# Table of layer spacing, effective hole mass, band gap and mean nearest-neighbour distance for sheets that contain selenium

Listed below are 10 sheets that contain selenium with their layer spacing, effective hole mass, band gap and mean nearest-neighbour distance. All values were calculated with PBE+D3(BJ) in VASP.

```
crystal        form  layer spacing (Å)  hole mass (mₑ)  band gap (eV)  mean nearest-neighbour distance (Å)
HfPtSe3S   4 layers             5.8986            0.45          0.331                                 2.51
YInSe2S    2 layers             9.2701            0.57          0.908                                 2.70
In4TeSe2S  2 layers             8.4761            2.24          1.022                                 2.64
BiSbSe2I2  2 layers            10.4555            2.45          1.397                                 2.86
W4Se7S     2 layers             6.3786            1.14          1.291                                 2.49
W5Se4S6    2 layers             6.2580            1.02          1.334                                 2.44
Sb2Se3     4 layers             5.8898            0.35          0.759                                 2.68
Ga2InSe2S  2 layers             8.0460            4.21          1.432                                 2.44
WSe2       3 layers             6.4039            0.86          1.096                                 2.54
Ta2Se5     2 layers             6.1977            0.48          0.625                                 2.39
```

The effective hole mass and the band gap broadly rise together: the crystals with a larger effective hole mass mostly have a larger band gap. Against this tendency, In4TeSe2S has a larger effective hole mass than W5Se4S6 (2.24 mₑ against 1.02 mₑ) and still a smaller band gap (1.022 eV against 1.334 eV). Averaged over the 3 crystals that contain indium, the effective hole mass comes to 2.34 mₑ. The other crystals give a mean of 0.96 mₑ.